**Crystals with the half-Heusler structure and their Debye temperature, lattice parameter a and Poisson's ratio**

The Debye temperature, lattice parameter a and Poisson's ratio given here for 7 crystals with the half-Heusler structure are calculated values, obtained with PET-OMat-S in UPET 0.3.1. The mean atomic mass follows from the composition and is therefore not a calculated result.

```
crystal  elastic Debye temperature (K)  a (Å)  Poisson's ratio  mean atomic mass (u)
MnAuSi                             214   6.01           0.3874                 93.33
TiCoBi                             311   6.03           0.2986                105.26
ScPtSb                             282   6.39           0.2946                120.60
ScPdSb                             317   6.38           0.2915                 91.05
HfNiSi                             421   5.77           0.2533                 88.42
ScNiSb                             398   6.10           0.2309                 75.14
LuNiSb                             320   6.26           0.2248                118.47
```

Values of Debye temperature extend from 214 K, calculated for MnAuSi, up to 421 K, calculated for HfNiSi. Crystals with a higher Poisson's ratio tend to have a lower Debye temperature. One departure is seen for HfNiSi, whose Poisson's ratio of 0.2533 is higher than the 0.2248 of LuNiSb, while its Debye temperature of 421 K is higher than the 320 K of LuNiSb. The mean Debye temperature is 380 K among the 3 crystals that contain nickel and 281 K among the others.